# Worked example on crystals of space group P6_3/mmc: density and mean nearest-neighbour distance

The values in the table were not taken from experiment but calculated with r2SCAN+SOC in the unnamed plane-wave code: they gave the density and mean nearest-neighbour distance of 14 crystals of space group P6_3/mmc. The mean atomic mass needed no calculation of the kind described above, since it followed from the formula alone.

| crystal | mean atomic mass (u) | density (g/cm³) | mean nearest-neighbour distance (Å) |
|---|---|---|---|
| AuSn | 157.84 | 9.67 | 2.7405 |
| VIr3 | 156.90 | 18.91 | 2.6648 |
| Hf2InC | 120.95 | 11.45 | 2.4821 |
| LiAuSe | 94.29 | 7.75 | 2.7200 |
| Nb2InC | 78.16 | 8.20 | 2.4014 |
| Ni3Sn | 73.70 | 9.77 | 2.5391 |
| Zr2GaC | 66.05 | 6.45 | 2.4712 |
| LuAl3 | 63.98 | 5.80 | 2.8116 |
| Ni3Ge | 62.18 | 9.36 | 2.4842 |
| Hf3Al3C5 | 61.50 | 8.61 | 2.1252 |
| Ti2GaN | 44.87 | 5.78 | 2.2515 |
| TiMoN2 | 42.96 | 7.27 | 2.1455 |
| RuB2 | 40.90 | 7.66 | 1.9620 |
| TiP | 39.42 | 4.23 | 2.4640 |

Reading down the column, we found the highest density for VIr3 (18.91 g/cm³) and the lowest density for TiP (4.23 g/cm³). Crystals with a higher density mostly had a higher mean atomic mass as well, though the tendency was not strict. One exception was Ni3Ge. Its density of 9.36 g/cm³ was higher than the 7.75 g/cm³ of LiAuSe, but its mean atomic mass of 62.18 u was lower than the 94.29 u of LiAuSe. Despite having the heavier atoms, LiAuSe was the less dense crystal. Its volume per atom was 20.20 Å³, while that of Ni3Ge was 11.03 Å³. Density is the mean atomic mass divided by the volume per atom, and here the volume ratio exceeded the mass ratio. For the 3 entries that contain titanium, the mean density came to 5.76 g/cm³, whereas the other entries gave 9.42 g/cm³. Nearly equal densities did not mean similar mean atomic masses: LiAuSe and RuB2, at 7.75 g/cm³ and 7.66 g/cm³, had mean atomic masses of 94.29 u and 40.90 u.